# Lattice parameter a, density and formation energy of crystals of space group P-3m1 that contain selenium: calculated values

The following table covers 16 crystals of space group P-3m1 that contain selenium. The lattice parameter a, density and formation energy given there were calculated in VASP 6.6.1 with PBE+D3(BJ). The column for mean atomic mass requires no calculation, since it follows from the formula.

| crystal | mean atomic mass (u) | a (Å) | density (g/cm³) | formation energy (eV/atom) |
|---|---|---|---|---|
| Bi2SeS2 | 112.2 | 4.407 | 5.6 | -0.0138 |
| GaCuSeS | 61.1 | 3.981 | 5.0 | -0.1966 |
| Ga2TeSe | 86.5 | 3.931 | 5.3 | -0.4049 |
| In2Se2S | 83.9 | 3.914 | 5.7 | -0.5166 |
| VPt2Te2Se4 | 112.5 | 3.810 | 8.6 | -0.3889 |
| GeSn3Se8 | 88.4 | 3.788 | 5.9 | -0.2994 |
| Zr2Pt3Se10 | 103.8 | 3.748 | 7.9 | -0.7632 |
| Hf2Pt3Se10 | 115.5 | 3.738 | 8.8 | -0.7576 |
| HfPtSe4 | 114.9 | 3.719 | 8.5 | -0.8458 |
| Zr5Se8S2 | 76.8 | 3.717 | 5.4 | -1.4055 |
| TaSn2Se6 | 99.1 | 3.709 | 6.8 | -0.4600 |
| TiPtSe4 | 93.1 | 3.638 | 7.5 | -0.7238 |
| HfMoSe4 | 98.4 | 3.455 | 7.5 | -0.8542 |
| Nb2Se3S | 75.8 | 3.398 | 6.1 | -0.9243 |
| Ti2TaSe2S4 | 62.5 | 3.382 | 5.4 | -1.2287 |
| LiV3Se6 | 63.4 | 3.342 | 5.9 | -0.7708 |

There is a general tendency for the formation energy to be higher where the lattice parameter a is larger. For Zr5Se8S2 and LiV3Se6 the tendency is reversed. The lattice parameter a is 3.717 Å for Zr5Se8S2 and 3.342 Å for LiV3Se6, while the formation energy is -1.4055 eV/atom and -0.7708 eV/atom, so that the formation energy of Zr5Se8S2 is lower despite its larger lattice parameter a. The largest lattice parameter a belongs to Bi2SeS2 (4.407 Å), and the smallest lattice parameter a to LiV3Se6 (3.342 Å). The lattice parameter a is 3.719 Å for HfPtSe4 and 3.717 Å for Zr5Se8S2, practically the same. The formation energy, by contrast, is -0.8458 eV/atom and -1.4055 eV/atom respectively.